Below are band gap and effective hole mass for 7 crystals of space group R3m. The values come from LDA calculations run in SIESTA 5.4.2. Structures come from an earlier relaxation with PBEsol. Unlike the other columns, the mean atomic mass needs no calculation. The formula fixes it.

```
crystal     mean atomic mass (u)  band gap (eV)  hole mass (mₑ)
ScAl2Ga2N5                  30.8          2.728             0.7
ScZnAlO4                    28.8          2.548             1.0
Zn3BeSeS3                   47.5          2.049             0.4
TiSiC2                      25.0          1.205             1.4
Hf2CoAuSn2                 141.7          0.836             0.5
AlInTeC                     70.4          0.672             0.2
GaIn3P4                     67.3          0.486             0.1
```

The band gap ranges from 0.486 eV for GaIn3P4 to 2.728 eV for ScAl2Ga2N5. Mostly, the band gap is larger in crystals whose effective hole mass is larger. The tendency does not always hold. For TiSiC2, the effective hole mass is larger than for ScAl2Ga2N5 (1.4 mₑ against 0.7 mₑ), and still its band gap is smaller (1.205 eV against 2.728 eV). Of the crystals listed, 3 contain aluminium. For them the band gap averages 1.983 eV. The remaining crystals average 1.144 eV.